## Crystals with the antifluorite structure compared by density and volume per atom

With PBE in VASP, we calculate the density and volume per atom of 9 crystals with the antifluorite structure and list them below. The mean atomic mass does not come from the calculations. It follows from the formula.

| crystal | mean atomic mass (u) | density (g/cm³) | volume per atom (Å³) |
|---|---|---|---|
| Cs2Ba | 134.38 | 1.79 | 124.54 |
| Rb2Hg | 123.84 | 3.44 | 59.79 |
| K2Pt | 91.09 | 4.01 | 37.69 |
| Tl2Se | 162.58 | 7.48 | 36.11 |
| In2Se | 102.87 | 5.09 | 33.53 |
| Ga2Se | 72.81 | 4.46 | 27.10 |
| Sr2C | 62.42 | 4.03 | 25.70 |
| Ga2N | 51.15 | 5.55 | 15.29 |
| Co2S | 49.98 | 7.34 | 11.31 |

Cs2Ba has the largest volume per atom in the table, 124.54 Å³, and Co2S has the smallest volume per atom, 11.31 Å³. Where the mean atomic mass is higher, the volume per atom tends to be larger too. The tendency fails for Tl2Se against Rb2Hg: the mean atomic mass of Tl2Se is higher (162.58 u versus 123.84 u), and still its volume per atom is smaller (36.11 Å³ versus 59.79 Å³). Going down the group in Ga2Se 27.10 Å³, In2Se 33.53 Å³, Tl2Se 36.11 Å³, the volume per atom increases every time.